Films that contain silicon: mean nearest-neighbour distance and surface energy

The values in the following table, the mean nearest-neighbour distance and surface energy of 7 films that contain silicon, were obtained from PET-MAD-S 1.6 calculations in UPET.

| crystal | crystal structure | film | mean nearest-neighbour distance (Å) | surface energy (J/m²) |
|---|---|---|---|---|
| TiTa2Si6(001) | C222 | 13.2 Å | 2.54 | 2.3 |
| TiTaSiGe(100) | Pmn2_1 | 7.0 Å | 2.50 | 1.8 |
| MoSi2(001) | I4/mmm | 15.6 Å | 2.55 | 2.1 |
| HfSiO4(110) | I4_1/amd | 9.4 Å | 1.71 | 1.5 |
| TiTaSi4(010) | Amm2 | 5.3 Å | 2.47 | 2.2 |
| ZrSi(010) | Cmcm | 9.9 Å | 2.62 | 2.0 |
| TiSi(100) | Pnma | 12.9 Å | 2.46 | 2.7 |

Of the crystals in the table, ZrSi(010) has the largest mean nearest-neighbour distance, at 2.62 Å, while HfSiO4(110) has the smallest, at 1.71 Å. Sorting the crystals by mean nearest-neighbour distance leaves their surface energy without any recognisable pattern. TiTaSi4(010) and TiSi(100) have nearly the same mean nearest-neighbour distance, 2.47 Å and 2.46 Å, but clearly different surface energies, 2.2 J/m² and 2.7 J/m².